Crystals with the fcc structure: calculated lattice parameter a and density

The table below collects the lattice parameter a and density of 12 crystals with the fcc structure, all of which were calculated at the PBEsol+D3 level with GPAW.

| crystal | a (Å) | density (g/cm³) |
|---|---|---|
| Pb | 4.88 | 11.9 |
| In | 4.63 | 7.7 |
| Hf | 4.38 | 14.1 |
| Ag | 4.00 | 11.2 |
| Ti | 3.99 | 5.0 |
| Al | 3.99 | 2.8 |
| Pt | 3.88 | 22.2 |
| Pd | 3.84 | 12.5 |
| Zn | 3.78 | 8.1 |
| Rh | 3.76 | 12.9 |
| Cu | 3.53 | 9.6 |
| Ni | 3.45 | 9.5 |

The lattice parameters a do not follow the densities in any recognisable way across these crystals.